Here we collect 10 films with (0001) faces and their surface energy and mean nearest-neighbour distance. Every value was calculated with SevenNet-0, using SevenNet.

| crystal | crystal structure | film | surface energy (J/m²) | mean nearest-neighbour distance (Å) |
|---|---|---|---|---|
| Nb2Mn(0001) | P-3m1 | 5.7 Å | 2.331 | 2.58 |
| Ni(0001) | hcp | 4.1 Å | 1.880 | 2.45 |
| NbCo3(0001) | P6_3/mmc | 6.2 Å | 1.854 | 2.52 |
| CoNi2(0001) | CdI2 type | 12.0 Å | 1.590 | 2.46 |
| Zr(0001) | P6/mmm | 11.4 Å | 1.570 | 2.93 |
| Sn3N4(0001) | P6_3/m | 6.9 Å | 1.390 | 2.03 |
| Ti3Pb(0001) | P6_3/mmc | 4.7 Å | 1.103 | 2.80 |
| AgAu2(0001) | CdI2 type | 14.1 Å | 0.525 | 2.92 |
| HfCu2P2(0001) | P-3m1 | 18.3 Å | 0.521 | 2.36 |
| K2O(0001) | P-3 | 4.5 Å | −0.067 | 2.65 |

Sorting by mean nearest-neighbour distance does not bring the surface energy into any recognisable order.